The table below lists mean nearest-neighbour distance, shear modulus and Poisson's ratio for 9 crystals that contain magnesium, all calculated with PBEsol in VASP.

```
crystal             mean nearest-neighbour distance (Å)  shear modulus (GPa)  Poisson's ratio
Li4Mg4As3P (P-43m)                                2.626                38.76            0.196
Mg8Si3Pb (Pm-3m)                                  2.777                37.79            0.207
Mg3CdTe2Se2 (Pmmm)                                2.846                34.50            0.252
MgPbSe2 (P4/mmm)                                  2.922                32.62            0.259
Lu2MgIn (Heusler)                                 3.145                29.19            0.293
Mg6Sb3As (R-3m)                                   2.732                24.14            0.265
Mg2Hg2Se3S (Fmm2)                                 2.525                14.84            0.368
Mg6Sb3As (Cm)                                     2.779                14.50            0.359
MgMn3Te4 (P-43m)                                  2.721                10.54            0.385
```

We could not find any clear link between shear modulus and mean nearest-neighbour distance in these results. The largest mean nearest-neighbour distance in the table belongs to Lu2MgIn, at 3.145 Å, and the smallest to Mg2Hg2Se3S, at 2.525 Å. Whether all of these crystals can be made is not something these calculations reveal, and some of them have only been described on paper.